## Mean nearest-neighbour distance, density and density of states near the Fermi level across crystals of space group P4/mmm

Calculations with PBE in GPAW supplied the mean nearest-neighbour distance, density and density of states near the Fermi level for the 17 crystals of space group P4/mmm listed here. No calculation was needed for the mean atomic mass, which is fixed by the composition of each crystal.

| crystal | mean nearest-neighbour distance (Å) | density (g/cm³) | mean atomic mass (u) | DOS within 0.2 eV of the Fermi level (states/eV per atom) |
|---|---|---|---|---|
| LaSnPb2 | 3.4760 | 9.4 | 168.0 | 0.67 |
| RbHg4As3 | 2.9118 | 8.4 | 139.1 | 0.38 |
| TaCo2Ir | 2.6452 | 15.5 | 122.8 | 0.82 |
| CdPd5As | 2.6148 | 10.3 | 102.8 | 0.37 |
| Hf2SN | 2.4420 | 11.5 | 100.8 | 0.52 |
| CdPbO2 | 2.5122 | 9.2 | 87.9 | 0.09 |
| Fe5Co3Pt2 | 2.5275 | 11.2 | 84.6 | 0.73 |
| NiPd | 2.6322 | 10.3 | 82.6 | 1.65 |
| TiTaCo6 | 2.5498 | 10.1 | 72.8 | 1.12 |
| AlCuMo2 | 2.6269 | 8.0 | 70.6 | 0.50 |
| Sr2CuCBr | 2.5485 | 4.7 | 66.1 | 0.30 |
| TiVPb2O6 | 2.1275 | 8.3 | 60.9 | 0.22 |
| Sr2ZrRuO6 | 2.1733 | 5.7 | 46.4 | 0.23 |
| Al4NiPd | 2.5021 | 4.6 | 45.5 | 0.46 |
| K2WCl2F4 | 2.4470 | 3.4 | 45.4 | 0.90 |
| NbAlC2 | 2.1916 | 5.6 | 36.0 | 0.25 |
| ScBN2 | 2.1065 | 3.7 | 20.9 | 0.17 |

There is a general tendency for the mean nearest-neighbour distance to be larger where the mean atomic mass is higher. The tendency does not hold everywhere. For Hf2SN, the mean atomic mass is 100.8 u, above the 70.6 u of AlCuMo2, but the mean nearest-neighbour distance of Hf2SN, 2.4420 Å, is smaller than that of AlCuMo2, 2.6269 Å. Also at odds with the trend are CdPbO2 and TiTaCo6. The mean atomic mass of CdPbO2, 87.9 u, is higher than that of TiTaCo6, 72.8 u, whereas the mean nearest-neighbour distance of CdPbO2, 2.5122 Å, is smaller than the 2.5498 Å found for TiTaCo6. Of all the entries, LaSnPb2 shows the largest mean nearest-neighbour distance and ScBN2 the smallest: 3.4760 Å against 2.1065 Å.